## Band gap, formation energy and effective electron mass of crystals of space group Immm

Table of band gap, formation energy and effective electron mass, calculated with PBEsol in Quantum ESPRESSO 7.5, covering 16 crystals of space group Immm.

\begin{tabular}{lrrr}
\hline
crystal & band gap (eV) & formation energy (eV/atom) & electron mass (mₑ) \\
\hline
ZrHf2SnO8 & 2.613 & -3.060 & 0.57 \\
TiSi3O8 & 1.744 & -2.821 & 1.47 \\
Ca2ZnF6 & 5.205 & -3.346 & 0.61 \\
ScIn2N3 & 0.868 & -0.567 & 0.14 \\
AlGa2N3 & 1.275 & -0.557 & 0.29 \\
Ca4CdO5 & 2.615 & -2.675 & 0.44 \\
Cd2HgF6 & 1.795 & -1.910 & 0.35 \\
ZrSi2SnO8 & 2.420 & -2.541 & 0.36 \\
K5Br2Cl3 & 4.578 & -1.944 & 0.41 \\
Li2PdS2 & 0.601 & -0.894 & 0.38 \\
SiSn3O8 & 1.407 & -1.929 & 0.22 \\
HfSi2GeO8 & 2.462 & -2.604 & 0.37 \\
BaSr3O8 & 2.615 & -1.962 & 0.60 \\
Ca2MgF6 & 6.705 & -3.754 & 0.54 \\
MgPb2S3 & 0.567 & -0.817 & 0.24 \\
HfSi2SnO8 & 2.535 & -2.584 & 0.35 \\
\hline
\end{tabular}

In crystals whose formation energy is higher, the effective electron mass is mostly smaller. Li2PdS2 goes against this: its formation energy is higher than that of HfSi2SnO8 (-0.894 eV/atom against -2.584 eV/atom), yet its effective electron mass of 0.38 mₑ is larger than the 0.35 mₑ of HfSi2SnO8.